On the density and lattice parameter a of crystals with the zinc-blende structure

For 11 crystals with the zinc-blende structure, the density and lattice parameter a were calculated in SevenNet with SevenNet-l3i5, and the table collects the results. The mean atomic mass was not a calculated result but followed from the formula.

| crystal | mean atomic mass (u) | density (g/cm³) | a (Å) |
|---|---|---|---|
| LiCl | 21 | 1.659 | 5.5363 |
| NaS | 28 | 1.387 | 6.4117 |
| MoC | 54 | 6.914 | 4.6985 |
| ZnSe | 72 | 5.070 | 5.7400 |
| MnSb | 88 | 4.939 | 6.1940 |
| PdSe | 93 | 6.738 | 5.6748 |
| CdSe | 96 | 5.308 | 6.2100 |
| TaAs | 128 | 8.646 | 5.8143 |
| HgSe | 140 | 7.509 | 6.2767 |
| GePb | 140 | 6.934 | 6.4477 |
| TlBi | 207 | 7.750 | 7.0758 |

On the whole, the lattice parameter a rose with the mean atomic mass, though not in every case. This did not hold for PdSe and NaS. PdSe had a higher mean atomic mass (93 u, against 28 u for NaS), and yet its lattice parameter a was smaller: 5.6748 Å against 6.4117 Å. For lattice parameter a, the extremes were TlBi at 7.0758 Å and MoC at 4.6985 Å. Along ZnSe 5.7400 Å, CdSe 6.2100 Å, HgSe 6.2767 Å, with one element stepping down its group, each step raised the lattice parameter a.